# Transverse speed of sound and elastic constant C13 in crystals of space group R-3m

Using PET-OMAD-S as implemented in UPET 0.3.1, the transverse speed of sound and elastic constant C13 were computed for 10 crystals of space group R-3m. The table summarizes these values.

```json
[
  {"crystal": "InAgSe2", "transverse speed of sound (km/s)": 1.8, "C13 (GPa)": 54.99},
  {"crystal": "NaLaS2", "transverse speed of sound (km/s)": 2.3, "C13 (GPa)": 48.49},
  {"crystal": "KLuS2", "transverse speed of sound (km/s)": 2.0, "C13 (GPa)": 28.74},
  {"crystal": "HfTiB2", "transverse speed of sound (km/s)": 3.1, "C13 (GPa)": 130.30},
  {"crystal": "TlBiS2", "transverse speed of sound (km/s)": 1.7, "C13 (GPa)": 31.89},
  {"crystal": "Mg8TeSe4S3", "transverse speed of sound (km/s)": 3.3, "C13 (GPa)": 37.25},
  {"crystal": "NaLaO2", "transverse speed of sound (km/s)": 3.7, "C13 (GPa)": 128.15},
  {"crystal": "Zr5CN4", "transverse speed of sound (km/s)": 4.4, "C13 (GPa)": 160.05},
  {"crystal": "NaSbTe2", "transverse speed of sound (km/s)": 1.7, "C13 (GPa)": 19.14},
  {"crystal": "Zr3Nb2N5", "transverse speed of sound (km/s)": 4.0, "C13 (GPa)": 214.47}
]
```

The highest elastic constant C13 in the table belongs to Zr3Nb2N5 (214.47 GPa), while NaSbTe2 has the lowest (19.14 GPa). As a rule, though not without exceptions, the crystals whose transverse speed of sound is higher are also those whose elastic constant C13 is higher. A case that does not fit is that of Mg8TeSe4S3 and InAgSe2. The transverse speed of sound is 3.3 km/s for Mg8TeSe4S3 and 1.8 km/s for InAgSe2, and the elastic constant C13 is 37.25 GPa and 54.99 GPa, so the crystal with the higher transverse speed of sound here has the lower elastic constant C13.